Here are the band gap and formation energy I calculated for 9 crystals of space group P2/m, using r2SCAN+D3(BJ) as implemented in GPAW. The mean atomic mass follows from the formula of each crystal and is not one of the calculated results.

```
crystal	band gap (eV)	formation energy (eV/atom)	mean atomic mass (u)
Sb4Te5Se	0.197	-0.156	120.40
TaPt2SnSe8	0.000	-0.485	110.13
PtSnSe2S2	0.908	-0.524	89.31
HfPtSe4	0.355	-0.912	114.91
ZrPtSe4	0.277	-0.913	100.36
ZrSnSe4	0.000	-0.954	87.64
ZrHf2TaSe8	0.000	-1.381	105.08
Zr3TaSe8	0.000	-1.400	90.53
ZrSeS	0.735	-1.738	67.42
```

Between the mean atomic mass and the band gap I can see no clear relation in this table. Averaged over the 3 crystals that contain tantalum, the band gap is 0.000 eV, compared with 0.412 eV for the rest.